Each row gives the calculated elastic constant C44, bulk modulus and effective hole mass of one of 9 crystals that contain aluminium (r2SCAN, the unnamed code).

| crystal | structure | C44 (GPa) | bulk modulus (GPa) | hole mass (mₑ) |
|---|---|---|---|---|
| Al2GaInSb4 | P-4m2 | 37.7 | 52 | 0.1 |
| Al4Sb3As | P-43m | 44.5 | 60 | 0.2 |
| AlInP2 | I-42d | 55.8 | 79 | 0.3 |
| GaAlAs2 | P-4m2 | 58.8 | 74 | 0.2 |
| MgAlInO4 | R3m | 78.4 | 175 | 2.5 |
| AlInO3 | R-3c | 98.5 | 206 | 5.7 |
| AlGaIn2O6 | P-6m2 | 112.2 | 203 | 1.9 |
| ScAlGa2N4 | P-42m | 114.2 | 183 | 1.6 |
| LaScAl2O6 | P-3m1 | 126.6 | 180 | 1.7 |

AlInO3 has the largest effective hole mass in the table, 5.7 mₑ, and Al2GaInSb4 the smallest, 0.1 mₑ. Where the bulk modulus is higher, the effective hole mass tends to be larger too.

Compare ScAlGa2N4 and MgAlInO4: the bulk modulus is 183 GPa against 175 GPa, so higher for ScAlGa2N4, but the effective hole mass of ScAlGa2N4, 1.6 mₑ, is smaller than the 2.5 mₑ of MgAlInO4. The 4 crystals that contain oxygen average 3.0 mₑ in effective hole mass, the others 0.5 mₑ. AlInO3 and AlGaIn2O6 almost match in bulk modulus (206 GPa against 203 GPa). Their effective hole masses, 5.7 mₑ and 1.9 mₑ, do not. Not all of these crystals need be makeable: such calculations do not show this, and some exist only on paper.